Debye temperature and minimum optical phonon frequency of crystals of four elements

Below are PET-OMat-S values of Debye temperature and minimum optical phonon frequency for 10 crystals of four elements, obtained with UPET.

| crystal | structure | elastic Debye temperature (K) | min. optical phonon at Γ (cm⁻¹) |
|---|---|---|---|
| TiTaVC3 | P3m1 | 706 | 134 |
| La2AlFeO6 | R-3 | 532 | 46 |
| TaW3CN3 | P3m1 | 492 | 68 |
| Fe3CoNi5Pt3 | Pmmm | 422 | 90 |
| PdPtSiGe | P2_1 | 261 | 53 |
| ScGaCu2Se4 | I-4 | 215 | 51 |
| Cd5Hg2TeS6 | R3m | 188 | 19 |
| CuAuPd4Sn2 | Amm2 | 186 | 46 |
| MgZn2HgTe4 | Cm | 181 | 25 |
| CuAgAuSn | Pmmm | 150 | 40 |

A higher Debye temperature tends to go with a higher minimum optical phonon frequency. La2AlFeO6 and PdPtSiGe run against this trend. The Debye temperature of La2AlFeO6 is higher (532 K against 261 K), but its minimum optical phonon frequency is lower (46 cm⁻¹ against 53 cm⁻¹). The trend also fails for Cd5Hg2TeS6 versus CuAgAuSn, where the higher Debye temperature of Cd5Hg2TeS6 (188 K vs. 150 K) is accompanied by a lower minimum optical phonon frequency (19 cm⁻¹ vs. 40 cm⁻¹). The minimum optical phonon frequency ranges from 19 cm⁻¹ for Cd5Hg2TeS6 to 134 cm⁻¹ for TiTaVC3. These calculations leave open whether all crystals can be made, and some are known only on paper.